**Calculated layer spacing, energy above the bulk, ionisation energy and mean nearest-neighbour distance for sheets that contain gallium**

Using PBE+D3(BJ) in VASP 6.6.1, we calculated the layer spacing, energy above the bulk, ionisation energy and mean nearest-neighbour distance of 6 sheets that contain gallium, which the table below summarizes.

```
crystal	form	layer spacing (Å)	energy above the bulk (J/m²)	ionisation energy (eV)	mean nearest-neighbour distance (Å)
Ga5InTe6	2 layers	8.382	0.32	4.886	2.5918
GaSe	3 layers	7.933	0.31	5.283	2.4610
Ta2GaBiSe8	2 layers	5.958	0.38	5.406	2.4920
GaS	3 layers	7.684	0.31	5.741	2.3439
GaIn2Se2S	2 layers	8.153	0.30	5.742	2.5313
LiGaCl4	2 layers	5.845	0.21	7.739	2.3823
```

A larger layer spacing is, in most cases, accompanied by a larger mean nearest-neighbour distance. Compared with Ta2GaBiSe8, GaSe has a larger layer spacing (7.933 Å against 5.958 Å) but a smaller mean nearest-neighbour distance (2.4610 Å against 2.4920 Å), contrary to the trend. The largest layer spacing in the set belongs to Ga5InTe6, at 8.382 Å, while LiGaCl4 has the smallest layer spacing, at 5.845 Å.